The table below lists the lattice thermal conductivity at 300 K and elastic constant C11 of 6 crystals that contain aluminium, which I calculated with PET-OMAD-S in UPET. I took the mean atomic mass directly from the formula, as it did not come out of the calculations.

\begin{tabular}{lrrrr}
\hline
crystal & structure & lattice thermal conductivity at 300 K (W/(m K)) & C11 (GPa) & mean atomic mass (u) \\
\hline
InAlSb2 & P3m1 & 10.58 & 75.4 & 96 \\
AlIn3As4 & P3m1 & 12.60 & 92.2 & 84 \\
AlGa2In2As5 & R3m & 12.86 & 104.5 & 77 \\
AlAs & wurtzite & 57.15 & 121.9 & 51 \\
Al2Ga3InN6 & P-4m2 & 62.33 & 325.1 & 38 \\
AlBN2 & P3m1 & 31.10 & 412.1 & 16 \\
\hline
\end{tabular}

AlBN2 had the highest elastic constant C11 in the table (412.1 GPa), and InAlSb2 had the lowest elastic constant C11 (75.4 GPa). Sorted by mean atomic mass, the crystals came out in exactly the reverse order of sorting by elastic constant C11, with no exceptions. I split the table into the 3 crystals that contain arsenic and the remainder. The mean elastic constant C11 was 106.2 GPa for the first group and 270.9 GPa for the second.